### Single layers that contain iodine: electron affinity, ionisation energy and band gap

The table lists the electron affinity, ionisation energy and band gap of 12 single layers that contain iodine, all calculated with r2SCAN in GPAW. PBEsol supplies the relaxed structures on which these calculations rest.

```
crystal    electron affinity (eV)  ionisation energy (eV)  band gap (eV)
MgI2                          2.4                    6.69           4.32
CaI2                          2.7                    7.00           4.32
MnPbI2Cl2                     3.4                    6.30           2.94
SnI2                          3.6                    5.96           2.34
CdI2                          3.6                    6.61           2.97
MnI2                          3.8                    5.66           1.89
NaAlI4                        4.0                    6.14           2.17
ZrHfP2I2                      4.3                    5.75           1.42
ZrHfP2ICl                     4.4                    5.80           1.36
NaScI4                        4.5                    6.37           1.89
NaInI4                        4.7                    6.55           1.85
NaGaI4                        5.0                    6.26           1.28
```

The band gap and the electron affinity mostly move in opposite directions in this table. The tendency fails for NaScI4 against ZrHfP2I2: the band gap of NaScI4 is larger (1.89 eV versus 1.42 eV), and still its electron affinity is larger (4.5 eV versus 4.3 eV).